Calculations with LDA in CP2K 2026.2 yield the band gap, density and mean nearest-neighbour distance for 9 crystals of three elements. These values make up the table.

```
crystal	structure	band gap (eV)	density (g/cm³)	mean nearest-neighbour distance (Å)
MgCdSe2	P3m1	1.16	4.6	2.58
Al6FeMo	C2/m	0.00	4.8	2.61
Ga3AlAs4	P3m1	0.61	5.0	2.43
NaBiS2	I4_1/amd	0.55	5.5	2.79
ZrVSi2	Pmn2_1	0.00	5.6	2.47
ScIn2N3	P3m1	0.79	5.9	2.11
AlFe2Si	Heusler	0.00	6.7	2.38
Mo2Se3S	Imm2	0.69	6.7	2.47
ZrPbN2	P3m1	0.76	7.1	2.11
```

The density ranges from 4.6 g/cm³ for MgCdSe2 to 7.1 g/cm³ for ZrPbN2. As a rule, a higher density goes with a smaller mean nearest-neighbour distance, though the rule need not hold for every pair. The tendency does not hold for NaBiS2 and MgCdSe2. Although the density is higher for NaBiS2, at 5.5 g/cm³ compared with 4.6 g/cm³, its mean nearest-neighbour distance of 2.79 Å is larger than the 2.58 Å of MgCdSe2. Volumes calculated with LDA are usually slightly smaller than measured ones. As a result, the densities are slightly too high.